### Calculated basal-plane product of resistivity and mean free path and lattice parameter a of crystals of space group I4/mmm

For 9 crystals of space group I4/mmm, the table gives the basal-plane product of resistivity and mean free path and lattice parameter a obtained from PBE calculations in GPAW.

```
crystal	basal-plane product of resistivity and mean free path (×10⁻¹⁶ Ω m²)	a (Å)
TiTaAl2	10.675	4.0012
Pt2Si	17.491	3.9727
Al3Cu	6.034	3.9314
LaFe2P2	14.806	3.8278
YAu2	17.657	3.7522
YAg2	15.963	3.7474
TaAs2	7.473	3.4392
TaNi2	12.564	3.1749
WMo2	7.030	3.1655
```

Of all entries, YAu2 shows the largest basal-plane product of resistivity and mean free path and Al3Cu the smallest, with 17.657 ×10⁻¹⁶ Ω m² and 6.034 ×10⁻¹⁶ Ω m² respectively. No clear link between the lattice parameter a and the basal-plane product of resistivity and mean free path appears among these crystals. With a lattice parameter a of 4.0012 Å for TiTaAl2 and 3.9727 Å for Pt2Si, the two are almost alike in this respect, while their basal-plane products of resistivity and mean free path of 10.675 ×10⁻¹⁶ Ω m² and 17.491 ×10⁻¹⁶ Ω m² differ clearly.